Computed density and volume per atom across crystals of space group Pnnm

Below are 15 crystals of space group Pnnm with their density and volume per atom, as calculated using UPET with PET-MAD-S 1.6. Unlike the other columns, the mean atomic mass is taken from the formula rather than calculated.

```json
[
  {"crystal": "CN", "mean atomic mass (u)": 13, "density (g/cm³)": 3.50, "volume per atom (Å³)": 6.2},
  {"crystal": "Mg3B2O6", "mean atomic mass (u)": 17, "density (g/cm³)": 3.10, "volume per atom (Å³)": 9.3},
  {"crystal": "RuMoN2", "mean atomic mass (u)": 56, "density (g/cm³)": 9.48, "volume per atom (Å³)": 9.9},
  {"crystal": "Ti2CN", "mean atomic mass (u)": 30, "density (g/cm³)": 5.11, "volume per atom (Å³)": 9.9},
  {"crystal": "NbMoN2", "mean atomic mass (u)": 54, "density (g/cm³)": 8.64, "volume per atom (Å³)": 10.4},
  {"crystal": "OsP2", "mean atomic mass (u)": 84, "density (g/cm³)": 9.49, "volume per atom (Å³)": 14.7},
  {"crystal": "Pd2Si", "mean atomic mass (u)": 80, "density (g/cm³)": 8.99, "volume per atom (Å³)": 14.8},
  {"crystal": "FeAs2", "mean atomic mass (u)": 69, "density (g/cm³)": 7.60, "volume per atom (Å³)": 15.0},
  {"crystal": "FeSe2", "mean atomic mass (u)": 71, "density (g/cm³)": 7.15, "volume per atom (Å³)": 16.5},
  {"crystal": "Ag3Pd", "mean atomic mass (u)": 108, "density (g/cm³)": 10.67, "volume per atom (Å³)": 16.7},
  {"crystal": "OsAs2", "mean atomic mass (u)": 113, "density (g/cm³)": 10.93, "volume per atom (Å³)": 17.2},
  {"crystal": "FeTe2", "mean atomic mass (u)": 104, "density (g/cm³)": 8.13, "volume per atom (Å³)": 21.2},
  {"crystal": "OsSb2", "mean atomic mass (u)": 145, "density (g/cm³)": 11.00, "volume per atom (Å³)": 21.8},
  {"crystal": "AlS", "mean atomic mass (u)": 30, "density (g/cm³)": 2.14, "volume per atom (Å³)": 22.9},
  {"crystal": "Cs2O", "mean atomic mass (u)": 94, "density (g/cm³)": 4.83, "volume per atom (Å³)": 32.3}
]
```

Where density is higher, mean atomic mass is usually higher too. Against the tendency, RuMoN2 shows a higher density than Cs2O (9.48 g/cm³ vs. 4.83 g/cm³), while its mean atomic mass is lower (56 u vs. 94 u).

The lower density of Cs2O despite its heavier atoms comes from the space they occupy, 32.3 Å³ per atom against 9.9 Å³ for RuMoN2. Comparing NbMoN2 with FeSe2 gives another exception. The density is higher for NbMoN2 (8.64 g/cm³, compared with 7.15 g/cm³ for FeSe2), yet the mean atomic mass of NbMoN2 is lower (54 u, compared with 71 u for FeSe2). Compared with NbMoN2, FeSe2 has heavier atoms, yet it is less dense. The larger volume per atom, 16.5 Å³ against 10.4 Å³, accounts for this.